# Elastic constant C44, lattice parameter a, elastic constant C12 and density of crystals of the ReO3 type

Using UPET 0.3.1 and PET-OMat-S, the elastic constant C44, lattice parameter a, elastic constant C12 and density were calculated for 9 crystals of the ReO3 type. The results are tabulated below.

| crystal | C44 (GPa) | a (Å) | C12 (GPa) | density (g/cm³) |
|---|---|---|---|---|
| OsO3 | 69.4 | 3.772 | 58.1 | 7.369 |
| ReO3 | 65.6 | 3.791 | 55.0 | 7.141 |
| Cu3N | 17.5 | 3.812 | 55.2 | 6.136 |
| MoO3 | 66.7 | 3.815 | 36.9 | 4.306 |
| WO3 | 68.3 | 3.857 | 34.3 | 6.708 |
| YH3 | 5.2 | 4.258 | 4.4 | 1.977 |
| YF3 | 9.4 | 4.374 | 11.7 | 2.895 |
| YCl3 | 7.3 | 5.280 | 6.1 | 2.202 |
| YBr3 | 6.8 | 5.585 | 6.1 | 3.133 |

The elastic constant C44 is highest for OsO3 and lowest for YH3, with values of 69.4 GPa and 5.2 GPa respectively. In general, the elastic constant C44 rises with the density, though not in every case. The trend does not hold for ReO3 and MoO3. Although the density of ReO3 is higher (7.141 g/cm³ compared with 4.306 g/cm³), its elastic constant C44 of 65.6 GPa is lower than the 66.7 GPa of MoO3.